## Films with (0001) faces: ionisation energy, electron affinity and band gap

Below are ionisation energy, electron affinity and band gap for 11 films with (0001) faces. All values come from r2SCAN calculations run in VASP. The calculations start from structures that had already been relaxed with PBE.

| crystal | crystal structure | film | ionisation energy (eV) | electron affinity (eV) | band gap (eV) |
|---|---|---|---|---|---|
| Sn3N4(0001) | P6_3/m | 8.7 Å | 5.874 | 5.7 | 0.1 |
| K3P(0001) | P6_3/mmc | 15.2 Å | 2.060 | 1.5 | 0.5 |
| Ge15P2N18(0001) | – | 8 Å, P at the surface | 5.998 | 4.7 | 1.3 |
| Ge3N4(0001) | P6_3/m | 6.2 Å | 6.449 | 5.1 | 1.4 |
| In2O3(0001) | R-3c | 9.8 Å | 6.697 | 4.9 | 1.8 |
| Si3N4(0001) | P6_3/m | 5.9 Å | 6.396 | 3.7 | 2.7 |
| GeO2(0001) | P3_121 | 11.5 Å | 8.782 | 4.9 | 3.9 |
| MgO(0001) | P6_3/mmc | 8.5 Å | 5.825 | 1.9 | 3.9 |
| SiO2(0001) | P3_221 | 7.4 Å | 8.821 | 4.8 | 4.0 |
| Lu2O3(0001) | P-3m1 | 11.5 Å | 6.957 | 2.4 | 4.5 |
| Al2O3(0001) | R-3c | 6.6 Å | 7.235 | 1.5 | 5.7 |

The band gap ranges from 0.1 eV for Sn3N4(0001) to 5.7 eV for Al2O3(0001). Crystals with larger band gaps mostly have higher ionisation energies as well.

The trend does not always hold. MgO(0001) has a larger band gap than Ge3N4(0001) (3.9 eV against 1.4 eV), yet its ionisation energy is lower: 5.825 eV compared with 6.449 eV. Splitting the table by whether the crystals contain oxygen gives a mean band gap of 4.0 eV for those 6 and 1.2 eV for the others.